# Calculated density of states near the Fermi level and work function of films that contain nickel

I calculated the density of states near the Fermi level and work function for 8 films that contain nickel with rev-vdW-DF2, using CP2K, and list the results below. All structures used here had first been relaxed with PBEsol.

| crystal | crystal structure | film | DOS within 0.2 eV of the Fermi level (states/eV per atom) | work function (eV) |
|---|---|---|---|---|
| YNi2B2C(100) | I4/mmm | 5.3 Å | 0.517 | 4.3 |
| CoNiSi4(11-20) | R-3m | 7.5 Å | 0.389 | 5.1 |
| Sc5NiAg4(110) | – | 9 Å, Ag at the surface | 0.986 | 3.7 |
| Al3Ni2Pt(100) | Cmmm | 6.2 Å | 0.463 | 5.0 |
| NiPdSi4(11-20) | R-3m | 7.9 Å | 0.278 | 4.8 |
| CoNiRuGe6(110) | Imm2 | 9.8 Å | 0.607 | 4.5 |
| Al3Ni(010) | C2/m | 4.2 Å | 0.474 | 4.7 |
| NiSi2(111) | fluorite | 15.6 Å | 0.315 | 4.8 |

On the whole, the work function falls as the density of states near the Fermi level rises, though not for every pair. CoNiSi4(11-20) goes against this. Its density of states near the Fermi level is higher than that of NiPdSi4(11-20) (0.389 states/eV per atom against 0.278 states/eV per atom), yet its work function is larger (5.1 eV against 4.8 eV). Averaged over the 3 crystals that contain silicon, the work function is 4.9 eV. For the rest it is 4.4 eV.